### A table of density of states near the Fermi level and work function for films with (11-20) faces

For 11 films with (11-20) faces, the density of states near the Fermi level and work function were computed with AM05 in SIESTA, and the results appear in the table. Before these calculations, the crystal structures had been relaxed with PBEsol.

```json
[
  {"crystal": "CoNiAs2(11-20)", "crystal structure": "–", "film": "7 Å, Co at the surface", "DOS within 0.2 eV of the Fermi level (states/eV per atom)": 0.60, "work function (eV)": 4.86},
  {"crystal": "NiPt(11-20)", "crystal structure": "WC type", "film": "8.0 Å", "DOS within 0.2 eV of the Fermi level (states/eV per atom)": 1.66, "work function (eV)": 4.74},
  {"crystal": "CrAgTe2(11-20)", "crystal structure": "P-3m1", "film": "4.2 Å", "DOS within 0.2 eV of the Fermi level (states/eV per atom)": 0.50, "work function (eV)": 4.68},
  {"crystal": "Si3Ge2C(11-20)", "crystal structure": "P3m1", "film": "7.3 Å", "DOS within 0.2 eV of the Fermi level (states/eV per atom)": 0.23, "work function (eV)": 4.51},
  {"crystal": "ZnInNiBi(11-20)", "crystal structure": "P3m1", "film": "6.4 Å", "DOS within 0.2 eV of the Fermi level (states/eV per atom)": 0.65, "work function (eV)": 4.08},
  {"crystal": "Ta2AsP(11-20)", "crystal structure": "P-6m2", "film": "10.0 Å", "DOS within 0.2 eV of the Fermi level (states/eV per atom)": 0.54, "work function (eV)": 4.00},
  {"crystal": "GePb(11-20)", "crystal structure": "P3m1", "film": "3.9 Å", "DOS within 0.2 eV of the Fermi level (states/eV per atom)": 0.46, "work function (eV)": 3.74},
  {"crystal": "AlWN2(11-20)", "crystal structure": "P3m1", "film": "7.4 Å", "DOS within 0.2 eV of the Fermi level (states/eV per atom)": 0.18, "work function (eV)": 3.48},
  {"crystal": "ZrNbN2(11-20)", "crystal structure": "P-6m2", "film": "6.1 Å", "DOS within 0.2 eV of the Fermi level (states/eV per atom)": 0.54, "work function (eV)": 3.22},
  {"crystal": "ZrWC2(11-20)", "crystal structure": "P-6m2", "film": "4.6 Å", "DOS within 0.2 eV of the Fermi level (states/eV per atom)": 0.79, "work function (eV)": 3.12},
  {"crystal": "TaNbN(11-20)", "crystal structure": "P3m1", "film": "6.2 Å", "DOS within 0.2 eV of the Fermi level (states/eV per atom)": 0.76, "work function (eV)": 3.05}
]
```

Across these crystals, the density of states near the Fermi level and the work function appeared to vary independently.